**Calculated mean nearest-neighbour distance, density of states near the Fermi level and work function of films with (11-20) faces that contain carbon**

The mean nearest-neighbour distance, density of states near the Fermi level and work function listed here for 9 films with (11-20) faces that contain carbon are calculated values. We obtained them with PBE in CP2K.

| crystal | crystal structure | film | mean nearest-neighbour distance (Å) | DOS within 0.2 eV of the Fermi level (states/eV per atom) | work function (eV) |
|---|---|---|---|---|---|
| Y2C(11-20) | – | 7 Å, Y at the surface | 2.29 | 0.867 | 2.7 |
| Ti2InC(11-20) | P6_3/mmc | 7.8 Å | 2.29 | 0.877 | 3.3 |
| Ta2CS(11-20) | – | 8 Å, C at the surface | 2.24 | 0.480 | 4.1 |
| MoC(11-20) | WC type | 8.7 Å | 2.14 | 0.460 | 4.3 |
| Si4GeC(11-20) | P3m1 | 7.3 Å | 2.12 | 0.185 | 4.7 |
| TaNbC(11-20) | P3m1 | 4.7 Å | 2.10 | 0.824 | 3.5 |
| Nb2C(11-20) | CdI2 type | 4.7 Å | 2.10 | 0.856 | 3.4 |
| TiNbC(11-20) | P3m1 | 6.2 Å | 2.08 | 0.869 | 3.2 |
| TaC(11-20) | P6_3/mmc | 3.7 Å | 2.03 | 0.591 | 3.8 |

The largest work function here is that of Si4GeC(11-20), 4.7 eV, and the smallest is that of Y2C(11-20), 2.7 eV. Across the table, a higher density of states near the Fermi level tends to go with a smaller work function. Ti2InC(11-20) and Y2C(11-20) are an example where the tendency fails: the density of states near the Fermi level of Ti2InC(11-20) is higher (0.877 states/eV per atom against 0.867 states/eV per atom), and still its work function, 3.3 eV, is larger than the 2.7 eV found for Y2C(11-20).